### Calculated work function and density of states near the Fermi level for films that contain titanium

In this section we look at 10 films that contain titanium, whose work function and density of states near the Fermi level were calculated with r2SCAN in the unnamed plane-wave code and are given in the table below. The starting point for these calculations was a set of structures already relaxed with PBEsol.

```
crystal,crystal structure,film,work function (eV),DOS within 0.2 eV of the Fermi level (states/eV per atom)
ZrTi2NbN4(11-20),R3m,7.7 Å,3.02,0.47
ZrTiSi4(110),F222,4.3 Å,3.53,0.33
TiCoMo(010),Ima2,8.8 Å,3.65,1.12
TiMo3N2(010),Imm2,8.4 Å,3.84,0.54
TiW2(100),Fmmm,6.3 Å,3.87,1.18
TiSe(001),Pnma,9.3 Å,3.96,1.35
ZrTi4N5(100),C2/m,4.4 Å,4.09,0.35
ZrTiSi2Ge2(100),C2,6.6 Å,4.10,0.51
TiWO4(100),I-4m2,5.8 Å,4.20,0.41
TiSb2(101),I4/mcm,4.3 Å,4.55,0.86
```

Of the crystals in the table, TiSe(001) has the highest density of states near the Fermi level, 1.35 states/eV per atom, and ZrTiSi4(110) the lowest, 0.33 states/eV per atom. The density of states near the Fermi level does not appear to follow the work function in any clear way across this table. A similar work function does not guarantee a similar density of states near the Fermi level. For TiMo3N2(010) and TiW2(100) the work function is 3.84 eV and 3.87 eV, but the density of states near the Fermi level is 0.54 states/eV per atom and 1.18 states/eV per atom. Averaging over the 4 crystals that contain zirconium, we obtain a density of states near the Fermi level of 0.41 states/eV per atom, whereas the rest of the table gives 0.91 states/eV per atom.